Elk calculations at the WC level were carried out for 8 crystals of two elements, and the resulting density of states near the Fermi level and Fermi velocity are tabulated below. The geometries used here had been relaxed with r2SCAN. Mean atomic masses are obtained from the formulas alone and were not calculated.

| crystal | structure | DOS within 0.2 eV of the Fermi level (states/eV per atom) | mean atomic mass (u) | mean Fermi velocity (×10⁵ m/s) |
|---|---|---|---|---|
| BP | rock salt | 0.376 | 20.89 | 11.0 |
| NiSi | P6_3/mmc | 0.478 | 43.39 | 7.1 |
| VRu | CsCl type | 1.673 | 76.01 | 3.0 |
| Al2Pt | antifluorite | 0.393 | 83.01 | 10.0 |
| InSb | rock salt | 0.643 | 118.29 | 9.9 |
| LaCd | CsCl type | 1.380 | 125.66 | 3.0 |
| LaIn | CsCl type | 0.616 | 126.86 | 3.4 |
| HfW | CsCl type | 1.567 | 181.17 | 5.0 |

The Fermi velocity is mostly lower where the density of states near the Fermi level is higher. This tendency is not followed by InSb and NiSi. Although InSb has the higher density of states near the Fermi level (0.643 states/eV per atom against 0.478 states/eV per atom), its Fermi velocity is higher (9.9 ×10⁵ m/s against 7.1 ×10⁵ m/s).